Calculated mean nearest-neighbour distance, density and formation energy for crystals that contain tungsten

For 14 crystals that contain tungsten, we calculated the mean nearest-neighbour distance, density and formation energy with PET-MAD-S 1.6 in UPET 0.3.1, and the results are listed in the table. The mean atomic mass in the table is not a calculated result. It follows directly from the chemical formula.

```
crystal      structure  mean nearest-neighbour distance (Å)  mean atomic mass (u)  density (g/cm³)  formation energy (eV/atom)
TaW7              P2/m                               2.7434                183.48           18.851                       -0.03
TaW               Cmm2                               2.7647                182.39           17.920                       -0.04
TiW               Pmmn                               2.6512                115.85           11.701                        0.24
WMoN               R3m                               2.1629                 97.93           13.605                       -0.32
TaWMoP3           Amm2                               2.4728                 92.28           10.298                       -0.69
WMoSiGe3            Cm                               2.6389                 87.63            9.978                       -0.06
WP2             Cmc2_1                               2.2739                 81.93            9.185                       -0.40
WMoN2             Imm2                               2.1659                 76.95           12.647                       -0.32
WMoC2            P-6m2                               2.2018                 75.95           12.024                       -0.21
Ti2W3N5          P-6m2                               2.1456                 71.73           11.998                       -0.99
TiAl2W            P3m1                               2.7650                 71.42            7.414                        0.04
NbAl6W2           C222                               2.6295                 69.16            7.363                       -0.10
WB2             P6/mmm                               1.9675                 68.49           13.016                       -0.07
Ti2NbAl10W3       P4mm                               2.7108                 63.12            6.789                       -0.25
```

A larger mean nearest-neighbour distance usually goes with a higher formation energy in this table. This is a tendency, and it has exceptions. TaWMoP3 and WB2 run against this: TaWMoP3 has the larger mean nearest-neighbour distance (2.4728 Å against 1.9675 Å), yet its formation energy is lower (-0.69 eV/atom against -0.07 eV/atom). The mean formation energy is -0.54 eV/atom for the 3 crystals that contain nitrogen and -0.14 eV/atom for all the others.

These results do not tell us whether each crystal can be made. Some of them exist only as calculations.